Band gaps of crystals of space group Pm that contain nitrogen

In this experiment 9 crystals of space group Pm that contain nitrogen were calculated with LDA in SIESTA, and their band gaps are set out below. Geometries were taken from a prior relaxation with PBEsol. Unlike the other quantities, the mean atomic mass requires no calculation beyond the formula.

| crystal | band gap (eV) | mean atomic mass (u) |
|---|---|---|
| Al7BN8 | 4.50 | 19.5 |
| Al7GaN8 | 4.02 | 23.2 |
| HfSi2Ge3N8 | 2.33 | 40.3 |
| ZrSi2Ge3N8 | 2.22 | 34.1 |
| TiSi2Ge3N8 | 2.01 | 31.0 |
| ScAlIn2N4 | 1.14 | 44.7 |
| AlGaIn2N4 | 1.08 | 47.8 |
| Ta2Nb2V2C5N | 0.00 | 60.3 |
| Al2Ga2AsN3 | 0.00 | 38.8 |

Sorting the table by band gap shows the mean atomic mass decreasing for the most part. HfSi2Ge3N8 and TiSi2Ge3N8 do not fit the pattern. With 2.33 eV, HfSi2Ge3N8 has a larger band gap than TiSi2Ge3N8 with 2.01 eV, yet the mean atomic mass of HfSi2Ge3N8 (40.3 u) is higher than that of TiSi2Ge3N8 (31.0 u). Replacing one element by the next member down its group raises the band gap each time (TiSi2Ge3N8 2.01 eV, ZrSi2Ge3N8 2.22 eV, HfSi2Ge3N8 2.33 eV).